For 16 crystals that contain calcium, the elastic constant C13 and Debye temperature were calculated with SevenNet-l3i5 using SevenNet 0.13.0, and the results are collected in the table below. The calculations do not produce the mean atomic mass, which is determined by the formula of each crystal.

```
crystal	structure	mean atomic mass (u)	C13 (GPa)	elastic Debye temperature (K)
Ca2TiNbO6	P4/mmm	31.69	96	597.7
CaSc2ZrO6	R3	31.72	91	571.2
CaSc2HfO6	R3	40.45	91	511.1
Ca2ZnCdO4	P4/mmm	40.24	80	489.8
Sr2CaHf3O9	P4/mmm	59.65	76	494.6
Ca2Ti2O5	P4/mmm	28.43	54	578.3
CaZrCu2Sn2	R3m	82.64	49	257.9
Ba4CaO5	I4/m	66.94	44	317.4
CaHfSO2	P4/mmm	56.53	36	436.6
Ca2ZnCdS4	P4/mmm	48.27	34	351.2
Ca2ZnCdSe4	P4/mmm	71.73	33	267.1
CaLi2Mn3O8	R-3m	24.77	28	507.5
Ca3In2	P4/mbm	69.97	26	192.3
CaMg2Bi2	P-3m1	101.33	26	164.3
Ca5Se4O	I4/mmm	53.23	24	322.0
CaCuSe2	P4/mmm	65.39	15	200.2
```

- Ca2TiNbO6 tops the table for elastic constant C13 with 96 GPa, while CaCuSe2 comes last with 15 GPa.
- There is a broad tendency for a higher Debye temperature to go with a higher elastic constant C13.
- The tendency does not hold for CaLi2Mn3O8 and CaZrCu2Sn2. The Debye temperature is 507.5 K for CaLi2Mn3O8 and 257.9 K for CaZrCu2Sn2, while the elastic constant C13 is 28 GPa and 49 GPa respectively, so the elastic constant C13 of CaLi2Mn3O8 is lower.